# Films that contain chlorine: computed minimum direct gap and ionisation energy

Below you will find minimum direct gap and ionisation energy of 13 films that contain chlorine. The numbers come from LAK calculations run in VASP. The crystal structures had been relaxed beforehand with PBEsol.

```
crystal	crystal structure	film	minimum direct gap (eV)	ionisation energy (eV)
SrCl2(010)	–	13 Å, Cl at the surface	5.64	7.96
LiCl(001)	rock salt	7.7 Å	6.77	7.49
CsHClF(010)	Ima2	10.3 Å	5.55	7.05
Sr2ICl3(010)	–	13 Å, I at the surface	4.22	6.94
NaCl(110)	rock salt	11.9 Å	5.15	6.68
LiAg2BrCl2(11-20)	P3m1	5.8 Å	2.69	6.67
RbCl(110)	CsCl type	13.7 Å	5.15	5.87
Cs2BrCl(11-20)	R-3m	10.0 Å	4.55	5.69
AgBi2S3Cl(010)	P2_1/m	4.0 Å	1.95	5.58
Li3ICl2(100)	I4/mmm	7.8 Å	3.71	5.42
Al2Ga2SbP2Cl3(100)	–	10 Å, Sb at the surface	1.81	5.24
Mg2AsCl(11-20)	R3m	6.5 Å	1.12	4.79
Li4PCl(11-20)	R-3m	10.5 Å	1.66	4.26
```

Sorting by minimum direct gap mostly sorts by ionisation energy as well: crystals with a larger minimum direct gap generally show a higher ionisation energy. The trend breaks for RbCl(110) and Sr2ICl3(010). With 5.15 eV against 4.22 eV, the minimum direct gap of RbCl(110) is larger, while its ionisation energy of 5.87 eV is lower than the 6.94 eV of Sr2ICl3(010). The ionisation energy is highest for SrCl2(010), at 7.96 eV, and lowest for Li4PCl(11-20), at 4.26 eV.